The table below lists the calculated Debye temperature and Young's modulus of 10 crystals that contain lead, obtained with SevenNet-l3i5 in SevenNet.

```
crystal,structure,elastic Debye temperature (K),Young's modulus (GPa)
Si7Ge3Pb2,Cm,235.2,52.9
PbBiO3,cubic perovskite,280.9,113.5
ZrHfPb2O6,R3m,332.8,137.4
SiSnPb2O8,P2,380.4,143.6
Ba2Ti4SnPbO12,Amm2,346.8,92.1
Sr2GePbO6,Fm-3m,438.0,171.1
Sr3PbO,Pm-3m,201.9,49.3
CaMg4PbS6O24,P-3,437.2,76.3
GePb,zinc blende,73.3,9.8
CdPbF4,P4/mmm,232.2,57.3
```

- At one end of the range sits Sr2GePbO6, with a Young's modulus of 171.1 GPa. At the other end is GePb, with 9.8 GPa.
- The Debye temperature and the Young's modulus tend to rise together, with a higher Debye temperature generally accompanied by a higher Young's modulus.
- CaMg4PbS6O24 does not fit this tendency: its Debye temperature is higher than that of ZrHfPb2O6 (437.2 K against 332.8 K), yet its Young's modulus is lower (76.3 GPa against 137.4 GPa).
- The Debye temperature of Sr2GePbO6, 438.0 K, is close to that of CaMg4PbS6O24, 437.2 K. Their Young's modulus values, however, are clearly apart (171.1 GPa for Sr2GePbO6 and 76.3 GPa for CaMg4PbS6O24).